## Computed maximum zone-centre phonon frequency without LO shift, formation energy and mean nearest-neighbour distance for crystals of space group Pm-3m

The table below lists the maximum zone-centre phonon frequency without LO shift, formation energy and mean nearest-neighbour distance of 13 crystals of space group Pm-3m, all of which were calculated with PBEsol in VASP 6.6.1.

| crystal | max. phonon at Γ, no LO shift (cm⁻¹) | formation energy (eV/atom) | mean nearest-neighbour distance (Å) |
|---|---|---|---|
| Cd3SiO | 356 | 0.05 | 2.452 |
| Hf4CN3 | 588 | -1.79 | 2.259 |
| Ca3AsCl3 | 243 | -2.04 | 2.846 |
| CdCu3O4 | 590 | -0.52 | 2.175 |
| YP6 | 495 | 0.86 | 2.346 |
| Zn3SbAs | 299 | 0.43 | 2.587 |
| Y3AlC | 313 | -0.45 | 2.619 |
| Mn3AlC | 764 | -0.25 | 2.035 |
| V4C3N | 659 | -0.70 | 2.054 |
| Nb4N | 603 | -0.49 | 2.303 |
| Sc3AlC | 461 | -0.62 | 2.421 |
| Ta3InC | 663 | -0.04 | 2.331 |
| Sr4Te3S | 148 | -1.78 | 3.241 |

The maximum zone-centre phonon frequency without LO shift of Mn3AlC, 764 cm⁻¹, is the highest in the set, whereas that of Sr4Te3S, 148 cm⁻¹, is the lowest. Crystals with a larger mean nearest-neighbour distance tend to have a lower maximum zone-centre phonon frequency without LO shift, although the trend is not strict. An exception to the trend appears when Ta3InC is compared with CdCu3O4. The mean nearest-neighbour distance of Ta3InC, 2.331 Å, is larger than that of CdCu3O4, 2.175 Å, and still its maximum zone-centre phonon frequency without LO shift is higher, 663 cm⁻¹ against 590 cm⁻¹. Averaged over the 6 crystals that contain carbon, the maximum zone-centre phonon frequency without LO shift comes to 575 cm⁻¹, compared with 391 cm⁻¹ for the others.